**Elemental crystals and their calculated Fermi velocity and density of states near the Fermi level**

Listed below are the Fermi velocity and density of states near the Fermi level of 17 elemental crystals. The values were calculated with ABINIT at the PBE level.

```json
[
  {"crystal": "Ni", "structure": "fcc", "mean Fermi velocity (×10⁵ m/s)": 2.791, "DOS within 0.2 eV of the Fermi level (states/eV per atom)": 1.7},
  {"crystal": "Zr", "structure": "fcc", "mean Fermi velocity (×10⁵ m/s)": 4.803, "DOS within 0.2 eV of the Fermi level (states/eV per atom)": 1.5},
  {"crystal": "Co", "structure": "bcc", "mean Fermi velocity (×10⁵ m/s)": 3.243, "DOS within 0.2 eV of the Fermi level (states/eV per atom)": 1.5},
  {"crystal": "Nb", "structure": "hcp", "mean Fermi velocity (×10⁵ m/s)": 4.695, "DOS within 0.2 eV of the Fermi level (states/eV per atom)": 1.4},
  {"crystal": "Cs", "structure": "hcp", "mean Fermi velocity (×10⁵ m/s)": 5.295, "DOS within 0.2 eV of the Fermi level (states/eV per atom)": 1.2},
  {"crystal": "Cs", "structure": "fcc", "mean Fermi velocity (×10⁵ m/s)": 5.549, "DOS within 0.2 eV of the Fermi level (states/eV per atom)": 1.2},
  {"crystal": "In", "structure": "P6/mmm", "mean Fermi velocity (×10⁵ m/s)": 12.860, "DOS within 0.2 eV of the Fermi level (states/eV per atom)": 0.6},
  {"crystal": "Li", "structure": "fcc", "mean Fermi velocity (×10⁵ m/s)": 7.936, "DOS within 0.2 eV of the Fermi level (states/eV per atom)": 0.5},
  {"crystal": "In", "structure": "bcc", "mean Fermi velocity (×10⁵ m/s)": 14.483, "DOS within 0.2 eV of the Fermi level (states/eV per atom)": 0.5},
  {"crystal": "In", "structure": "I4/mmm", "mean Fermi velocity (×10⁵ m/s)": 14.416, "DOS within 0.2 eV of the Fermi level (states/eV per atom)": 0.5},
  {"crystal": "In", "structure": "fcc", "mean Fermi velocity (×10⁵ m/s)": 14.411, "DOS within 0.2 eV of the Fermi level (states/eV per atom)": 0.4},
  {"crystal": "Al", "structure": "bcc", "mean Fermi velocity (×10⁵ m/s)": 16.125, "DOS within 0.2 eV of the Fermi level (states/eV per atom)": 0.4},
  {"crystal": "In", "structure": "R-3m", "mean Fermi velocity (×10⁵ m/s)": 14.741, "DOS within 0.2 eV of the Fermi level (states/eV per atom)": 0.4},
  {"crystal": "Mg", "structure": "R-3m", "mean Fermi velocity (×10⁵ m/s)": 10.265, "DOS within 0.2 eV of the Fermi level (states/eV per atom)": 0.4},
  {"crystal": "Ag", "structure": "hcp", "mean Fermi velocity (×10⁵ m/s)": 13.097, "DOS within 0.2 eV of the Fermi level (states/eV per atom)": 0.3},
  {"crystal": "Ag", "structure": "bcc", "mean Fermi velocity (×10⁵ m/s)": 13.716, "DOS within 0.2 eV of the Fermi level (states/eV per atom)": 0.3},
  {"crystal": "Hg", "structure": "bcc", "mean Fermi velocity (×10⁵ m/s)": 9.726, "DOS within 0.2 eV of the Fermi level (states/eV per atom)": 0.2}
]
```

The upper end of the Fermi velocity range is occupied by Al (16.125 ×10⁵ m/s) and the lower end by Ni (2.791 ×10⁵ m/s). A higher density of states near the Fermi level is generally accompanied by a lower Fermi velocity, although the trend is not strict.

An exception is provided by In (bcc) and Hg: In (bcc) has the higher density of states near the Fermi level (0.5 states/eV per atom against 0.2 states/eV per atom), yet its Fermi velocity is higher (14.483 ×10⁵ m/s against 9.726 ×10⁵ m/s). When the crystals are divided according to whether they contain indium, mean Fermi velocities of 14.182 ×10⁵ m/s (for the 5 that do) and 8.103 ×10⁵ m/s (for the others) are obtained.